For 18 crystals that contain bismuth, the table gives the formation energy, effective electron mass and minimum direct gap as calculated in VASP at the PBEsol level.

```
crystal     structure  formation energy (eV/atom)  electron mass (mₑ)  minimum direct gap (eV)
LaSc2BiO6       I-42m                     −2.9628                0.43                      2.3
LaSc2BiO6      P4/mmm                     −2.7973                0.83                      1.9
KZr2BiO6        I-42m                     −2.6662                0.47                      2.4
ScBiO3             Cc                     −2.4529                0.51                      2.7
NaTi2BiO6       Fm-3m                     −2.4514                0.29                      1.7
NaBiF6          Fm-3m                     −2.1641                1.06                      2.9
TaBi2AsO8        P2/c                     −1.7642                0.76                      3.5
AlFe2BiO6          R3                     −1.6381                1.65                      0.5
NaLiBi2O6         R32                     −1.2096                0.57                      0.6
CuBiC2O6          R-3                     −1.1988                1.51                      1.1
BiAsO4            I-4                     −1.1984                1.32                      3.3
Na3CaBiSe4      P-43m                     −0.8072                0.59                      2.0
RbLi2BiI6       Fm-3m                     −0.7736                0.51                      2.4
NaBiS2       I4_1/amd                     −0.7514                0.14                      0.9
Al2BiSe4       P4/nnc                     −0.7119                0.40                      2.4
NaBiSe2           R3m                     −0.5132                0.49                      1.6
Mn2CuBiSe4         Cm                     −0.2225                0.89                      0.7
ScBiH6          Fm-3m                      0.2272                1.38                      1.8
```

Of all entries, AlFe2BiO6 has the largest effective electron mass (1.65 mₑ) and NaBiS2 the smallest effective electron mass (0.14 mₑ). The effective electron mass does not follow the formation energy in any clear way here.